# Crystals of space group P3m1: density, density of states near the Fermi level and volume per atom

In the following table I have gathered the density, density of states near the Fermi level and volume per atom of 11 crystals of space group P3m1, which were obtained from PBE calculations carried out in Quantum ESPRESSO. The mean atomic mass is included for comparison, and it is obtained from the chemical formula rather than from the calculations.

| crystal | density (g/cm³) | DOS within 0.2 eV of the Fermi level (states/eV per atom) | mean atomic mass (u) | volume per atom (Å³) |
|---|---|---|---|---|
| MnCoTeSe | 7.060 | 0.869 | 80 | 18.84 |
| NbRuCN | 8.472 | 0.642 | 55 | 10.78 |
| Ta2Cr3CN4 | 10.329 | 0.504 | 59 | 9.42 |
| AlCuPt | 11.034 | 0.445 | 95 | 14.33 |
| Ti2CrCN2 | 5.495 | 0.397 | 31 | 9.46 |
| CoIrRuSi6 | 6.634 | 0.359 | 58 | 14.48 |
| Cu7SiGe | 8.079 | 0.252 | 61 | 12.46 |
| ZrTaCN | 10.607 | 0.217 | 75 | 11.67 |
| Ga3AsN2 | 5.651 | 0.127 | 52 | 15.28 |
| SnGeSiC | 5.068 | 0.064 | 58 | 18.96 |
| AlGa3PN3 | 4.701 | 0.060 | 39 | 13.65 |

Of all the crystals in the table, AlCuPt has the highest density at 11.034 g/cm³, while AlGa3PN3 has the lowest density at 4.701 g/cm³. Crystals with a higher density tend to have a higher mean atomic mass as well, although this is a general tendency and not a strict rule. When Ta2Cr3CN4 and MnCoTeSe are compared, the tendency is reversed: Ta2Cr3CN4 has the higher density, 10.329 g/cm³ against 7.060 g/cm³, yet its mean atomic mass is lower, 59 u against 80 u. Although the atoms of MnCoTeSe are heavier, it is the less dense of the two. This is because they take up more room, with a volume per atom of 18.84 Å³ compared with 9.42 Å³ for Ta2Cr3CN4, and density is the mean atomic mass divided by the volume per atom.